### Point defects in crystals that contain nickel and their calculated density of states near the Fermi level, change in volume per atom and distance to the site's neighbours

The table below lists the density of states near the Fermi level, change in volume per atom and distance to the site's neighbours of 9 point defects in crystals that contain nickel, calculated at the PBEsol level with VASP.

| crystal | crystal structure | defect | DOS within 0.4 eV of the Fermi level (states/eV per atom) | change in volume (%) | mean distance to neighbours (Å) |
|---|---|---|---|---|---|
| NiS | NiAs type | 5.56% P, −1.5% biaxial strain in the (0001) plane | 0.67 | −0.16 | 2.255 |
| Ni3Ge | Cu3Au type | 12.5% Ga | 0.78 | 0.02 | 2.499 |
| Ni7Si4 | P-6m2 | Cu-doped, cell of 33 atoms | 0.48 | 0.29 | 2.253 |
| Al4Ni3 | C2/m | 16.7% Pd | 0.26 | 2.85 | 2.691 |
| NiCuSb2 | P-3m1 | 16.7% Al | 0.41 | 2.87 | 2.712 |
| Zn4Ni3Cu | I4/mmm | 16.7% Ag, +1.6% biaxial strain in the (001) plane | 0.41 | 3.24 | 2.634 |
| NiPd | R-3m | 25% In | 1.23 | 3.94 | 2.653 |
| NiSi | P2_13 | 6.25% Bi | 0.35 | 6.48 | 2.787 |
| Ni5Pt3Si4 | P3m1 | 25% Bi | 0.45 | 13.20 | 2.990 |

In general, a larger change in volume per atom goes along with a larger distance to the site's neighbours in this set. This trend does not hold for every pair, however. Of Zn4Ni3Cu with 16.7% Ag and Al4Ni3 with 16.7% Pd, Zn4Ni3Cu with 16.7% Ag has the larger change in volume per atom (3.24 % against 2.85 %), yet its distance to the site's neighbours (2.634 Å) is smaller than that of Al4Ni3 with 16.7% Pd (2.691 Å). Of all entries, Ni5Pt3Si4 with 25% Bi shows the largest distance to the site's neighbours, 2.990 Å, and Cu-doped Ni7Si4 the smallest, 2.253 Å.